Calculated maximum atomic spin moment and gap between filled and empty levels for iron-doped crystals that contain oxygen

The maximum atomic spin moment and gap between filled and empty levels of 7 iron-doped crystals that contain oxygen follow. They were calculated with GPAW, using PBEsol.

```
crystal    crystal structure                      defect  max. spin moment of an atom (μB)  gap between filled and empty levels (eV)
HfTi2VO8                  Pm  Fe-doped, cell of 24 atoms                               3.8                                      0.02
TiMnO3                   R3c  Fe-doped, cell of 40 atoms                               4.0                                      0.23
MnN2O6                  Pa-3  Fe-doped, cell of 36 atoms                               4.4                                      0.06
GeO2                P4_2/mnm  Fe-doped, cell of 24 atoms                               1.6                                      0.43
Sr4PtO6                 R-3c  Fe-doped, cell of 44 atoms                               1.7                                      0.15
BaSrTi2O6                 Cm  Fe-doped, cell of 30 atoms                               1.7                                      0.00
SiGeO4                C222_1  Fe-doped, cell of 24 atoms                               3.0                                      0.89
```

No consistent relation between the gap between filled and empty levels and the maximum atomic spin moment appears in this set. Of all entries, Fe-doped SiGeO4 has the largest gap between filled and empty levels: 0.89 eV. At the other end is Fe-doped BaSrTi2O6, with 0.00 eV.